Computed longitudinal speed of sound and lattice parameter a of crystals with the spinel structure

For 11 crystals with the spinel structure, the table reports the longitudinal speed of sound and lattice parameter a. These are calculated values: SevenNet 0.13.0 was used with SevenNet-0 throughout.

```
crystal,longitudinal speed of sound (km/s),a (Å)
Sc2ZnO4,7.3,8.8262
In2FeO4,5.4,9.0991
Ni2CuS4,5.7,9.5434
LiMn2Se4,3.1,10.6391
ZnIn2O4,5.6,9.0536
ZnGa2O4,6.5,8.4589
Cr2NiS4,5.4,9.6820
La2CdS4,4.2,11.8149
Sc2CdO4,6.6,9.0941
ZnAl2O4,8.3,8.1779
MgIn2O4,5.8,9.0651
```

The highest longitudinal speed of sound in the table belongs to ZnAl2O4, at 8.3 km/s. The lowest belongs to LiMn2Se4, at 3.1 km/s. Crystals with a higher longitudinal speed of sound mostly have a smaller lattice parameter a, though not in every case. Sc2CdO4 and ZnIn2O4 go against this tendency. The longitudinal speed of sound of Sc2CdO4 (6.6 km/s) is higher than that of ZnIn2O4 (5.6 km/s), yet its lattice parameter a (9.0941 Å) is larger than the lattice parameter a of ZnIn2O4 (9.0536 Å). Consider ZnAl2O4 8.3 km/s, ZnGa2O4 6.5 km/s, ZnIn2O4 5.6 km/s. Here a single element moves down its group, and the longitudinal speed of sound goes down with every step.